Computed electron affinity, band gap and ionisation energy of films with (100) faces

We compute the electron affinity, band gap and ionisation energy of 12 films with (100) faces with PBE0@PBE, using GPAW, and collect the results in the table. We take the crystal structures as relaxed with PBEsol and do not relax them again.

```
crystal          crystal structure             film  electron affinity (eV)  band gap (eV)  ionisation energy (eV)
ZrO2(100)                   Pca2_1            5.3 Å                   2.535           6.40                    8.94
K2PtH4(100)                 I4/mmm            5.7 Å                   1.141           5.06                    6.20
Cs3I2Br(100)                  Cmmm            6.3 Å                   0.909           5.04                    5.94
LiGaS2(100)                 Pna2_1           13.1 Å                   2.855           4.36                    7.22
MgSiN2(100)                 Pna2_1            5.3 Å                   1.812           4.30                    6.12
GaAlN2(100)                  P-4m2           14.1 Å                   2.876           4.14                    7.02
MgZn2Te2Se(100)               Imm2            8.5 Å                   2.805           3.57                    6.37
Si2Ge3Sn(100)                I-4m2  4.1 Å, H-capped                   2.569           2.85                    5.42
Si3Ge2(100)                   C2/m  9.8 Å, H-capped                   2.772           2.25                    5.02
Ga5SbAs4(100)                 Imm2            8.2 Å                   3.390           2.15                    5.54
Pb5Te2Se3(100)                C2/m            6.4 Å                   3.399           2.04                    5.44
BaHfTe3(100)                  Pnma            4.0 Å                   3.472           1.90                    5.37
```

The electron affinity ranges from 0.909 eV for Cs3I2Br(100) to 3.472 eV for BaHfTe3(100). Crystals with a larger band gap mostly have a smaller electron affinity. One exception involves LiGaS2(100) and Si2Ge3Sn(100). The band gap of LiGaS2(100) is larger (4.36 eV against 2.85 eV), but its electron affinity is larger (2.855 eV against 2.569 eV). The tendency also fails for GaAlN2(100) and Si3Ge2(100). Here GaAlN2(100) reaches 4.14 eV in band gap against 2.25 eV for Si3Ge2(100), so its band gap is larger, yet its electron affinity is larger, with 2.876 eV against 2.772 eV. Averaged over the 3 crystals that contain tellurium, the electron affinity comes to 3.225 eV, against 2.318 eV for the rest.